Results for copper interstitials in crystals that contain sulfur: defect formation energy and maximum shift of a host atom

I ran PET-OMat-S calculations in UPET 0.3.1 for 13 copper interstitials in crystals that contain sulfur, and the table gives the resulting defect formation energy and maximum shift of a host atom.

```
crystal     crystal structure                                                                     defect  defect formation energy (eV)  max. shift of a host atom (Å)
Pb3SeS2                I4/mmm                                          Cu interstitial, cell of 31 atoms                          1.03                           0.35
In5AgSe4S4              P-42m                                          Cu interstitial, cell of 29 atoms                         −0.10                           3.97
Cd2SeS                   P3m1                                          Cu interstitial, cell of 37 atoms                          1.34                           0.37
Zn4CdTeS4                 R3m                                          Cu interstitial, cell of 31 atoms                          1.59                           0.22
TaAgS3                   Cmcm                                          Cu interstitial, cell of 31 atoms                          0.60                           0.22
MgZn2HgS4                P3m1                                          Cu interstitial, cell of 33 atoms                          1.03                           0.19
Pb3TeSeS                 P3m1                                          Cu interstitial, cell of 25 atoms                          0.82                           0.18
FeS2                     Pnnm                                          Cu interstitial, cell of 25 atoms                          2.96                           0.20
KBiS2                    R-3m                                          Cu interstitial, cell of 29 atoms                          1.14                           0.25
Zn2SeS                   P3m1  Cu interstitial, +1% biaxial strain in the (0001) plane, cell of 37 atoms                          1.79                           0.14
Y2CS                     R-3m                                          Cu interstitial, cell of 29 atoms                          2.12                           0.24
Al2S3                      Cc                                          Cu interstitial, cell of 31 atoms                          0.49                           0.16
GaCuS2                  I-42d                                          Cu interstitial, cell of 33 atoms                          1.97                           0.17
```

At the upper end of the maximum shift of a host atom values is the Cu interstitial in In5AgSe4S4 with 3.97 Å. At the lower end is the Cu interstitial in Zn2SeS with 0.14 Å. Within this table, knowing the maximum shift of a host atom of a crystal tells one little about its defect formation energy. The defects are neutral, and their energies refer to atoms exchanged with the pure elements.